Shear modulus, bulk modulus and elastic constant C33 in crystals that contain copper

This table covers 8 crystals that contain copper. It shows shear modulus, bulk modulus and elastic constant C33. Each value is a MACE-MPA-0 result from MACE.

| crystal | structure | shear modulus (GPa) | bulk modulus (GPa) | C33 (GPa) |
|---|---|---|---|---|
| Co3Cu2Ru | P3m1 | 79.0 | 185.81 | 330.18 |
| CoCuPd | P3m1 | 64.7 | 160.99 | 303.81 |
| CoCuAgIr | P3m1 | 56.9 | 151.05 | 217.54 |
| ZnCu2SiO4 | P-3m1 | 47.9 | 134.19 | 280.02 |
| TiAlCu2 | P4/mmm | 55.7 | 133.55 | 200.37 |
| CdCu7O8 | P3m1 | 14.5 | 120.13 | 157.29 |
| GaCuPtAs | P3m1 | 21.6 | 94.58 | 204.49 |
| InCu3Au3Sn5 | P3m1 | 17.5 | 69.34 | 110.57 |

Of all the crystals here, Co3Cu2Ru has the highest bulk modulus. Its value is 185.81 GPa. The lowest bulk modulus is that of InCu3Au3Sn5, 69.34 GPa. Crystals with a higher bulk modulus mostly have a higher shear modulus as well. The trend is not strict. ZnCu2SiO4 goes against this. Its bulk modulus is higher than that of TiAlCu2, 134.19 GPa against 133.55 GPa. Yet its shear modulus is lower: 47.9 GPa against 55.7 GPa. A mean bulk modulus of 165.95 GPa holds for the 3 crystals that contain cobalt. The remaining crystals average 110.36 GPa.